Calculated maximum atomic spin moment and maximum gap near the Fermi level of point defects in crystals that contain oxygen

The maximum atomic spin moment and maximum gap near the Fermi level given here for 10 point defects in crystals that contain oxygen come from PBE calculations in CP2K.

```
crystal    crystal structure                                                               defect  max. spin moment of an atom (μB)  max. gap near the Fermi level (eV)
WMoO6                   P4mm                                     O interstitial, cell of 33 atoms                               1.9                                 0.4
AlFeBi2O6                 R3                                     F interstitial, cell of 31 atoms                               4.1                                 0.7
YAlO3                   P3m1                                                              16.7% N                               1.0                                 0.8
Ta3SbO10                  Pm                                                                10% N                               1.0                                 1.0
TeO2                P4_32_12                                            F-doped, cell of 24 atoms                               0.8                                 1.0
YAuO2               P6_3/mmc  F-doped, −1.5% biaxial strain in the (0001) plane, cell of 32 atoms                               0.6                                 1.3
LiNbO3                   R3c                                  Li-on-Nb antisite, cell of 40 atoms                               1.0                                 2.3
Li8S3O                 Pm-3m                                           As-doped, cell of 48 atoms                               0.7                                 2.4
AlGa3O6                   R3                                         Al vacancy, cell of 39 atoms                               0.5                                 2.6
Mg2TiGeO6                 R3                                  Mg-on-Ge antisite, cell of 40 atoms                               0.3                                 3.1
```

The Mg-on-Ge antisite in Mg2TiGeO6 has the largest maximum gap near the Fermi level in the table (3.1 eV), the O interstitial in WMoO6 the smallest maximum gap near the Fermi level (0.4 eV). Crystals with a larger maximum gap near the Fermi level mostly have a smaller maximum atomic spin moment. The Li-on-Nb antisite in LiNbO3 and F-doped TeO2 run against the tendency. The Li-on-Nb antisite in LiNbO3 has the larger maximum gap near the Fermi level, 2.3 eV against 1.0 eV, yet the larger maximum atomic spin moment, 1.0 μB against 0.8 μB.